Table of product of resistivity and mean free path and lattice parameter b for crystals of space group Amm2 that contain silicon

The following table gives product of resistivity and mean free path and lattice parameter b for 11 crystals of space group Amm2 that contain silicon, as calculated by the unnamed code at the r2SCAN level.

\begin{tabular}{lrr}
\hline
crystal & resistivity × mean free path (×10⁻¹⁶ Ω m²) & b (Å) \\
\hline
Mo2Si3Ge & 61.78 & 4.57 \\
WMoSi2Ge2 & 55.02 & 4.62 \\
Ti3SiN2 & 16.09 & 5.50 \\
La2SiGe & 18.51 & 4.62 \\
La2InSi & 20.84 & 4.71 \\
ZrTiSi4 & 31.77 & 3.60 \\
La2AlSi & 19.82 & 4.61 \\
W2Si3Ge & 53.09 & 4.58 \\
VWSi2Ge2 & 17.09 & 4.58 \\
TaWSi2Ge2 & 17.53 & 4.66 \\
TiNbSi4 & 15.52 & 3.53 \\
\hline
\end{tabular}

There is no evident relation between product of resistivity and mean free path and lattice parameter b among these crystals. Product of resistivity and mean free path: maximum 61.78 ×10⁻¹⁶ Ω m² for Mo2Si3Ge, minimum 15.52 ×10⁻¹⁶ Ω m² for TiNbSi4. Crystals that contain germanium (6 entries) have a mean product of resistivity and mean free path of 37.17 ×10⁻¹⁶ Ω m², the others one of 20.81 ×10⁻¹⁶ Ω m².